**The defect formation energy, maximum shift of a host atom and outward shift of the neighbours of point defects in crystals that contain tellurium**

The table lists the defect formation energy, maximum shift of a host atom and outward shift of the neighbours of 10 point defects in crystals that contain tellurium, all calculated with PBEsol in CP2K 2026.2.

| crystal | crystal structure | defect | defect formation energy (eV) | max. shift of a host atom (Å) | mean outward shift of neighbours (Å) |
|---|---|---|---|---|---|
| PbTe | rock salt | Pb-on-Te antisite, cell of 32 atoms | 1.413 | 0.019 | 0.02 |
| Ge3PbTe4 | Cm | Pb-on-Te antisite (site 2 of 3), cell of 24 atoms | 1.705 | 0.121 | -0.04 |
| HfSnTe2S2 | Imma | Sn-on-Hf antisite, cell of 24 atoms | 3.074 | 0.125 | 0.12 |
| Ge2Sb2Te5 | Cm | Sb-on-Ge antisite (site 1 of 2), cell of 36 atoms | 0.046 | 0.164 | 0.07 |
| Ag4TeSe | Pc | Se-on-Te antisite, cell of 24 atoms | -0.014 | 0.194 | -0.07 |
| Cd3TeSeS | P3m1 | Te-on-S antisite, cell of 24 atoms | 0.283 | 0.301 | 0.20 |
| GeSn2Te2Se | P3m1 | Ge vacancy, cell of 23 atoms | 0.609 | 0.394 | 0.01 |
| Ge4Te3S | Pm | Ge vacancy (next to 2 S and 2 Te), cell of 31 atoms | 0.222 | 0.539 | 0.06 |
| TiSn3Te4S4 | R3m | S vacancy (next to 2 Sn and 1 Ti), cell of 23 atoms | 1.284 | 0.631 | 0.26 |
| Ge3TeSeS | P3m1 | Se vacancy, cell of 23 atoms | 2.160 | 0.710 | -0.20 |

Of all entries, the S vacancy in TiSn3Te4S4 shows the largest outward shift of the neighbours and the Se vacancy in Ge3TeSeS the smallest outward shift of the neighbours. For these crystals, the outward shift of the neighbours and the defect formation energy appear unrelated. A mean outward shift of the neighbours of -0.02 Å holds for the 5 crystals that contain germanium, against 0.11 Å for the rest. The defects are neutral, and their energies refer to atoms exchanged with the pure elements.